Table: minimum direct gaps for crystals of two elements

For 10 crystals of two elements, the minimum direct gaps were computed with G0W0@PBE in VASP 6.6.1. The table shows them. The crystal structures had been relaxed with rev-vdW-DF2 before these calculations. The mean atomic masses are taken from the formulas and were not calculated.

<table>
<tr><th>crystal</th><th>minimum direct gap (eV)</th><th>mean atomic mass (u)</th></tr>
<tr><td>WTe2 (P6_3/mmc)</td><td>1.32</td><td>146.35</td></tr>
<tr><td>LiCl (I4/mmm)</td><td>8.49</td><td>21.20</td></tr>
<tr><td>SeBr (Aea2)</td><td>2.16</td><td>79.44</td></tr>
<tr><td>HfSe2 (CdI2 type)</td><td>2.22</td><td>112.14</td></tr>
<tr><td>TlCl (Cmcm)</td><td>3.66</td><td>119.91</td></tr>
<tr><td>GeTe (rock salt)</td><td>0.31</td><td>100.11</td></tr>
<tr><td>SiC (wurtzite)</td><td>4.97</td><td>20.05</td></tr>
<tr><td>SiSe2 (Ibam)</td><td>3.11</td><td>62.01</td></tr>
<tr><td>GaS (P6_3/mmc)</td><td>2.67</td><td>50.89</td></tr>
<tr><td>MoO3 (P2_1/m)</td><td>4.02</td><td>35.99</td></tr>
</table>

There is a tendency for the minimum direct gap to be smaller in crystals whose mean atomic mass is higher. Compare TlCl with SeBr: mean atomic mass 119.91 u against 79.44 u, minimum direct gap 3.66 eV against 2.16 eV. The mean atomic mass of TlCl is higher, and still its minimum direct gap is larger.